Calculated values of band gap and ionisation energy for 8 films that contain selenium are given below. All runs used PBE in GPAW.

```
crystal         crystal structure    film  band gap (eV)  ionisation energy (eV)
SrAgSeF(100)               P4/nmm   8.4 Å          0.766                   3.710
Sc2SeC(11-20)                R-3m   3.5 Å          1.546                   4.224
Sb4Te3Se3(010)               C2/m   8.3 Å          0.960                   4.952
CuAgGeSe3(010)                 Cm   6.2 Å          0.560                   5.029
Ag2Se(001)             P2_12_12_1   7.7 Å          0.459                   5.040
SnSe2(001)                  Fd-3m  11.1 Å          0.261                   5.659
CdSe(10-10)              wurtzite  15.2 Å          0.997                   5.700
MgCdSe2(10-10)             P6_3mc  11.2 Å          1.194                   5.744
```

The ionisation energy ranged from 3.710 eV for SrAgSeF(100) up to 5.744 eV for MgCdSe2(10-10). No clear relation between the ionisation energy and the band gap was seen in this table. Averaged over the 3 crystals that contain silver, the ionisation energy was 4.593 eV, against 5.256 eV for the rest. Similar ionisation energy did not mean similar band gap here. For SnSe2(001) and CdSe(10-10) the ionisation energy was 5.659 eV and 5.700 eV, while the band gap was 0.261 eV and 0.997 eV.